### Crystals of space group P3m1 that contain silver compared by density of states near the Fermi level and formation energy

For 11 crystals of space group P3m1 that contain silver, the density of states near the Fermi level and formation energy were computed with PBE, using SIESTA. The results are given in the table. No calculation was needed for the mean atomic mass, since it follows from the formula.

| crystal | DOS within 0.2 eV of the Fermi level (states/eV per atom) | formation energy (eV/atom) | mean atomic mass (u) |
|---|---|---|---|
| Al3CoAg | 0.27 | -0.275 | 49.5 |
| In3NiAg | 0.28 | -0.011 | 102.2 |
| CdAg2Au | 0.29 | -0.048 | 131.3 |
| Al3CuAg | 0.34 | -0.031 | 50.5 |
| Cu2AgAuSn4 | 0.37 | 0.012 | 113.3 |
| CuAgSnBi | 0.40 | 0.116 | 124.8 |
| InAgSn | 0.44 | 0.066 | 113.8 |
| Cu2AgRh | 0.76 | 0.152 | 84.5 |
| Cu2AgRu | 0.84 | 0.299 | 84.0 |
| CuAgPtIr | 1.17 | 0.160 | 139.7 |
| Ni2AgIr3 | 1.30 | 0.187 | 133.7 |

Crystals with a higher formation energy mostly have a higher density of states near the Fermi level as well, though this is a tendency and not a strict rule. The trend does not hold for In3NiAg and CdAg2Au. The formation energy is -0.011 eV/atom for In3NiAg and -0.048 eV/atom for CdAg2Au, while the density of states near the Fermi level is 0.28 states/eV per atom and 0.29 states/eV per atom respectively, so the density of states near the Fermi level of In3NiAg is lower.

The mean formation energy is 0.118 eV/atom for the 6 crystals that contain copper and -0.016 eV/atom for all others. The formation energy is highest for Cu2AgRu (0.299 eV/atom) and lowest for Al3CoAg (-0.275 eV/atom).